### The minimum direct gap, density and volume per atom of crystals that contain oxygen

None of the values in this table are measured. The minimum direct gap, density and volume per atom of these 20 crystals that contain oxygen come from RPBE calculations carried out in VASP. Unlike the other columns, the mean atomic mass needs no calculation, since the formula alone fixes it.

| crystal | structure | minimum direct gap (eV) | density (g/cm³) | volume per atom (Å³) | mean atomic mass (u) |
|---|---|---|---|---|---|
| YAlO3 | R-3 | 4.915 | 4.6 | 11.79 | 32.8 |
| LiNbO3 | R3c | 3.470 | 4.3 | 11.48 | 29.6 |
| Ba2YNbO6 | Fm-3m | 2.879 | 5.8 | 15.94 | 55.2 |
| LaYAl2O6 | R32 | 4.631 | 5.7 | 11.05 | 37.8 |
| Al2O3 | C2/m | 4.672 | 3.4 | 9.85 | 20.4 |
| Mg2CdO3 | P3m1 | 1.096 | 4.1 | 14.15 | 34.8 |
| HfO2 | Pca2_1 | 4.613 | 10.1 | 11.52 | 70.2 |
| ZrHfTiGeO8 | I-4 | 3.389 | 6.5 | 11.08 | 43.2 |
| SnSiO4 | P-3m1 | 1.722 | 2.6 | 22.64 | 35.1 |
| ZnO | zinc blende | 0.659 | 5.3 | 12.84 | 40.7 |
| ZrHfO4 | I-4m2 | 4.237 | 6.3 | 14.64 | 55.6 |
| HfTiSn2O6 | P4/mmm | 1.207 | 6.9 | 13.56 | 56.0 |
| LaScAl2O6 | R32 | 3.775 | 5.1 | 10.78 | 33.4 |
| HfTiO4 | Pnc2 | 3.087 | 6.8 | 11.81 | 48.4 |
| CeO2 | fluorite | 1.878 | 6.8 | 13.91 | 57.4 |
| SiO2 | rutile | 4.839 | 4.1 | 8.19 | 20.0 |
| ScFe2BiO6 | R3 | 1.034 | 6.2 | 12.33 | 46.2 |
| ZrHfPb2O6 | R3m | 3.179 | 8.5 | 15.23 | 78.0 |
| Zr2HfTiO8 | Immm | 2.519 | 5.9 | 12.65 | 44.7 |
| Zn2CdO3 | P3m1 | 0.160 | 5.6 | 14.34 | 48.5 |

As a rule, the crystals with a higher density also have a higher mean atomic mass, though the rule is not strict. LiNbO3 and SnSiO4 run against this: LiNbO3 has the higher density (4.3 g/cm³ against 2.6 g/cm³), yet its mean atomic mass is lower (29.6 u against 35.1 u). For SnSiO4 the atoms are heavier than for LiNbO3, but they also take up more room, 22.64 Å³ per atom against 11.48 Å³. Because density is mean atomic mass over volume per atom, the larger volume explains why SnSiO4 is the less dense of the two. Of all the crystals listed, HfO2 has the highest density (10.1 g/cm³) and SnSiO4 the lowest (2.6 g/cm³).

With RPBE, calculated volumes usually come out slightly above measured ones. The densities are therefore slightly too low.